### Ionisation energy, electron affinity and minimum direct gap of films that contain selenium

Calculations with WC, run in PySCF, supplied the ionisation energy, electron affinity and minimum direct gap of the 6 films that contain selenium collected in the table below. The structures themselves were not optimized in this step but had already been relaxed with PBEsol.

```
crystal          crystal structure                     film  ionisation energy (eV)  electron affinity (eV)  minimum direct gap (eV)
Hg3SeS2(110)                     –  12 Å, Se at the surface                     5.3                     4.9                      0.4
GeSnTeSe(11-20)                R3m                    8.4 Å                     4.6                     4.1                      0.7
Pb5TeSe4(110)                 C2/m                    8.2 Å                     4.6                     3.8                      0.9
InAgSe2(100)                P4/nmm                    7.9 Å                     4.6                     4.5                      0.4
BaSe(001)                rock salt                   13.1 Å                     4.3                     2.4                      1.9
CsKSe(110)            half-Heusler                    5.7 Å                     3.0                     1.3                      1.8
```

In most cases, the crystals with the larger electron affinity turn out to be the ones with the smaller minimum direct gap. BaSe(001) and CsKSe(110) go against the tendency: BaSe(001) has the larger electron affinity of the two (2.4 eV against 1.3 eV), while its minimum direct gap is larger (1.9 eV against 1.8 eV).